Computed band gaps of selected crystals of space group P3m1 that contain sulfur

The table lists the band gaps of 7 crystals of space group P3m1 that contain sulfur, calculated with PBE in GPAW 26.7.0. The calculations used structures relaxed at the LDA level. Unlike the other columns, the mean atomic mass follows from the chemical formula rather than from calculation.

| crystal | mean atomic mass (u) | band gap (eV) |
|---|---|---|
| Zn8SeS7 | 51.65 | 1.84 |
| Zn4SeS3 | 54.58 | 1.83 |
| Zn2SeS | 60.45 | 1.72 |
| Zn5CdTe3S3 | 76.52 | 0.00 |
| ZnHgS2 | 82.52 | 0.38 |
| CdPbS2 | 95.93 | 1.07 |
| CdHg5Te3S3 | 132.86 | 0.00 |

The data show a general trend of mean atomic mass falling with increasing band gap. Compared with Zn5CdTe3S3, CdPbS2 has a larger band gap (1.07 eV against 0.00 eV), while its mean atomic mass is higher (95.93 u against 76.52 u). The band gap averages 1.80 eV over the 3 entries that contain selenium and 0.36 eV over all other entries. Band gaps calculated with PBE are typically smaller than measured values.